We calculate the minimum direct gap, electron affinity, mean nearest-neighbour distance and surface energy of 13 films with (100) faces with LDA, using the unnamed plane-wave code, and collect the results in the table below.

| crystal | crystal structure | film | minimum direct gap (eV) | electron affinity (eV) | mean nearest-neighbour distance (Å) | surface energy (J/m²) |
|---|---|---|---|---|---|---|
| SiO2(100) | rutile | 8.4 Å | 4.8 | 4.1 | 1.72 | 1.6 |
| HfO2(100) | P4_2/nmc | 8.8 Å | 3.3 | 2.1 | 2.03 | 1.8 |
| Sr2HfSnO6(100) | I4/m | 5.6 Å | 3.1 | 2.7 | 2.06 | 1.3 |
| Sr2ZrTiO6(100) | I4/m | 8.3 Å | 3.0 | 3.4 | 2.02 | 1.3 |
| CeO2(100) | I4_1/amd | 8.5 Å | 1.7 | 3.8 | 2.13 | 0.8 |
| ZrTi3O8(100) | Cmmm | 9.7 Å | 1.6 | 6.1 | 1.88 | 1.1 |
| Cs2TiIBrCl4(100) | I4mm | 14.8 Å | 1.3 | 5.0 | 2.63 | 0.2 |
| YBiTeO2(100) | I4mm | 7.8 Å | 1.2 | 2.9 | 2.33 | 0.9 |
| Al2GaInN4(100) | I-4 | 4.5 Å | 0.9 | 3.8 | 1.79 | 2.5 |
| Te5Se(100) | C2 | 11.8 Å | 0.7 | 4.7 | 2.72 | 0.6 |
| Y4Te4SeS(100) | Imm2 | 8.9 Å | 0.5 | 3.9 | 2.79 | 0.7 |
| GaIn3Te4(100) | I-42m | 8.2 Å | 0.5 | 4.7 | 2.81 | 0.3 |
| Sc2SeS2(100) | I-4m2 | 7.5 Å | 0.4 | 5.4 | 2.45 | 0.6 |

The table places SiO2(100) at one end of the minimum direct gap range, with 4.8 eV, and Sc2SeS2(100) at the other, with 0.4 eV. As a rule, where the mean nearest-neighbour distance is larger, the minimum direct gap is smaller. Compare Sr2HfSnO6(100) with Al2GaInN4(100): Sr2HfSnO6(100) has the larger mean nearest-neighbour distance, 2.06 Å against 1.79 Å, while its minimum direct gap of 3.1 eV is larger than the 0.9 eV of Al2GaInN4(100). We see the same break for HfO2(100) compared with ZrTi3O8(100). The mean nearest-neighbour distance of HfO2(100) is larger, at 2.03 Å against 1.88 Å for ZrTi3O8(100), while its minimum direct gap is larger, at 3.3 eV against 1.6 eV. On average, the minimum direct gap comes to 2.7 eV for the 7 crystals that contain oxygen and to 0.7 eV for the rest.